The table below lists the transverse speed of sound and effective electron mass of 16 crystals of three elements, calculated with LDA in GPAW 26.7.0.

```
crystal                transverse speed of sound (km/s)  electron mass (mₑ)
ZnHgS2 (P3m1)                                       1.9               0.066
Zn2TeSe (P3m1)                                      2.2               0.085
CdZnS2 (P-4m2)                                      2.3               0.139
Al2SbAs (P-4m2)                                     2.9               0.141
InAsO4 (I4_1/a)                                     2.9               0.210
Ca3AsN (Pm-3m)                                      4.1               0.220
Ca3PN (Pm-3m)                                       4.6               0.255
SnSiO4 (I4_1md)                                     4.2               0.301
CsLi3Br4 (Pm-3m)                                    1.7               0.372
Li6MgCl8 (Fm-3m)                                    3.2               0.409
HfPdPb (half-Heusler)                               2.1               0.484
NbAg3S4 (P-43m)                                     1.9               0.591
SrLiAs (P-6m2)                                      2.7               0.827
TiPdGe (half-Heusler)                               2.8               1.136
TiCoBi (half-Heusler)                               2.5               1.991
Hg3PbF8 (Pm-3m)                                     1.6               6.693
```

At 6.693 mₑ, the effective electron mass of Hg3PbF8 is the largest in the table, while ZnHgS2 has the smallest, 0.066 mₑ. Between effective electron mass and transverse speed of sound, the table shows no evident trend.